### Values of maximum atomic spin moment, density of states near the Fermi level, distance to the site's neighbours and change in volume per atom for platinum-doped crystals that contain nickel

The 13 platinum-doped crystals that contain nickel below are listed with their maximum atomic spin moment, density of states near the Fermi level, distance to the site's neighbours and change in volume per atom, computed by PBEsol in the unnamed plane-wave code.

| crystal | crystal structure | defect | max. spin moment of an atom (μB) | DOS within 0.4 eV of the Fermi level (states/eV per atom) | mean distance to neighbours (Å) | change in volume (%) |
|---|---|---|---|---|---|---|
| SrNi4O8 | R-3m | Pt-doped, cell of 26 atoms | 1.148 | 0.5 | 1.9813 | 2.680 |
| FeCo4Ni4 | I4/mmm | Pt-doped, cell of 27 atoms | 2.622 | 1.1 | 2.5124 | 2.045 |
| InNi3 | Cu3Au type | Pt-doped, cell of 32 atoms | 0.271 | 1.1 | 2.6622 | 1.367 |
| FeCoNi | P3m1 | Pt-doped, cell of 27 atoms | 2.439 | 1.2 | 2.5272 | 1.774 |
| FeNiCu | P3m1 | Pt-doped, cell of 27 atoms | 2.459 | 0.9 | 2.5472 | 1.821 |
| Fe2Co3Ni3 | P-4m2 | Pt-doped, cell of 32 atoms | 2.714 | 0.9 | 2.5293 | 1.679 |
| MnNi3 | Cu3Au type | Pt-doped, cell of 32 atoms | 3.075 | 1.1 | 2.5375 | 1.693 |
| FeNi | P4/mmm | Pt-doped, cell of 32 atoms | 2.628 | 0.8 | 2.5285 | 1.561 |
| CoNi4Ru3 | P2/m | Pt-doped, cell of 32 atoms | 1.765 | 1.4 | 2.6048 | 1.515 |
| FeNi3 | I4/mmm | Pt-doped, cell of 32 atoms | 2.765 | 1.0 | 2.5284 | 1.649 |
| MnNi | CsCl type | Pt-doped, cell of 32 atoms | 3.362 | 0.8 | 2.5619 | 1.535 |
| LaNi5 | P6/mmm | Pt-doped, cell of 36 atoms | 0.337 | 1.1 | 2.5282 | 1.163 |
| CoNiCu4 | R-3m | Pt-doped, cell of 24 atoms | 1.479 | 1.0 | 2.4647 | 2.411 |

Extremes of distance to the site's neighbours: maximum 2.6622 Å (Pt-doped InNi3), minimum 1.9813 Å (Pt-doped SrNi4O8). Crystals with a larger change in volume per atom tend to have a smaller distance to the site's neighbours. Counter to this, Pt-doped FeNiCu combines a larger change in volume per atom than Pt-doped LaNi5 (1.821 % against 1.163 %) with a larger distance to the site's neighbours (2.5472 Å against 2.5282 Å).